Table 1 gives calculated values of formation energy and density for 14 crystals of space group P-3m1 that contain oxygen. The calculations used LDA and were run in GPAW. The mean atomic mass is not a calculated result. It follows directly from the chemical formula. Compared with measurement, LDA usually yields slightly smaller volumes. This makes the densities slightly too high.

| crystal | formation energy (eV/atom) | density (g/cm³) | mean atomic mass (u) |
|---|---|---|---|
| Au2SnPbO4 | -0.83 | 10.11 | 97.98 |
| SrAu2SnO4 | -1.24 | 8.43 | 83.03 |
| ZnAu2SnO4 | -0.91 | 9.98 | 80.25 |
| La2O3 | -3.72 | 6.94 | 65.16 |
| Re2WO9 | -2.24 | 7.52 | 58.35 |
| LaSc2BiO6 | -3.18 | 6.24 | 53.38 |
| In2Ge2O5 | -1.32 | 6.53 | 50.54 |
| LaLuSc2O6 | -3.79 | 6.17 | 49.98 |
| LaYSc2O6 | -3.84 | 5.05 | 41.37 |
| Ga2Ge2O5 | -1.46 | 5.91 | 40.52 |
| Mg4ZnHgO6 | -2.33 | 6.46 | 38.27 |
| Sc2GaInO6 | -2.82 | 5.24 | 37.04 |
| Mg2CdO3 | -2.41 | 5.69 | 34.84 |
| Al2Ge2O5 | -2.06 | 4.81 | 31.02 |

- Of the crystals listed, Au2SnPbO4 has the highest density, at 10.11 g/cm³. The lowest density belongs to Al2Ge2O5, at 4.81 g/cm³.
- In most cases, a higher mean atomic mass goes with a higher density.
- LaLuSc2O6 runs against this tendency when compared with Mg4ZnHgO6. Its mean atomic mass is higher, with 49.98 u as opposed to 38.27 u. Its density, however, is lower, with 6.17 g/cm³ as opposed to 6.46 g/cm³.
- Although the atoms of LaLuSc2O6 are heavier than those of Mg4ZnHgO6, LaLuSc2O6 is less dense. The reason is its volume per atom of 13.5 Å³, compared with 9.8 Å³. Density is mean atomic mass divided by this volume.
- Another exception involves LaYSc2O6 and Mg2CdO3. Here LaYSc2O6 has a higher mean atomic mass, 41.37 u versus 34.84 u. Its density of 5.05 g/cm³ is still lower than the 5.69 g/cm³ of Mg2CdO3.
- A heavier mean atomic mass raises density, and a larger volume per atom lowers it. For LaYSc2O6 the second effect dominates, with 13.6 Å³ against 10.2 Å³ for Mg2CdO3. It is therefore less dense than Mg2CdO3.
- The mean density is 9.51 g/cm³ over the 3 crystals that contain tin. Over all other crystals it is 6.05 g/cm³.
- In the series Al2Ge2O5 4.81 g/cm³, Ga2Ge2O5 5.91 g/cm³, In2Ge2O5 6.53 g/cm³, one element moves down a group while the rest stays fixed. The density rises at every step.